## Crystals of space group Cm: maximum zone-centre phonon frequency without LO shift, transverse speed of sound and Poisson's ratio

Below are 12 crystals of space group Cm. Their maximum zone-centre phonon frequency without LO shift, transverse speed of sound and Poisson's ratio were calculated using MACE-MPA-0 as implemented in MACE 0.3.16.

```
crystal      max. phonon at Γ, no LO shift (cm⁻¹)  transverse speed of sound (km/s)  Poisson's ratio
TaNbC2                                     511.35                               2.8            0.376
Mg3CuO4                                    555.61                               3.1            0.375
Zn5CoO6                                    501.68                               2.7            0.362
Ca2ZnCdO4                                  495.40                               2.5            0.362
Pd3Rh3Bi5Sb                                156.59                               1.7            0.355
Sc2SiGeO7                                 1013.10                               4.0            0.322
GaIn5As3P3                                 314.18                               2.3            0.315
Sn4Pb2Se5S                                 183.69                               1.7            0.308
Ir8Si7Ge                                   436.03                               2.6            0.298
Al2GaSb2As                                 308.76                               2.5            0.286
Sc3AlIn3N7                                 568.80                               4.2            0.253
VMoGe3As                                   226.70                               3.3            0.224
```

In most cases a crystal with a higher maximum zone-centre phonon frequency without LO shift also has a higher transverse speed of sound. Not every pair fits. Ca2ZnCdO4 has a maximum zone-centre phonon frequency without LO shift of 495.40 cm⁻¹ and VMoGe3As one of 226.70 cm⁻¹, yet the transverse speed of sound of Ca2ZnCdO4 (2.5 km/s) is lower than that of VMoGe3As (3.3 km/s).

Averaged over the 4 crystals that contain oxygen, the maximum zone-centre phonon frequency without LO shift is 641.45 cm⁻¹. For the others it is 338.26 cm⁻¹. The maximum zone-centre phonon frequency without LO shift ranges from 156.59 cm⁻¹ for Pd3Rh3Bi5Sb to 1013.10 cm⁻¹ for Sc2SiGeO7.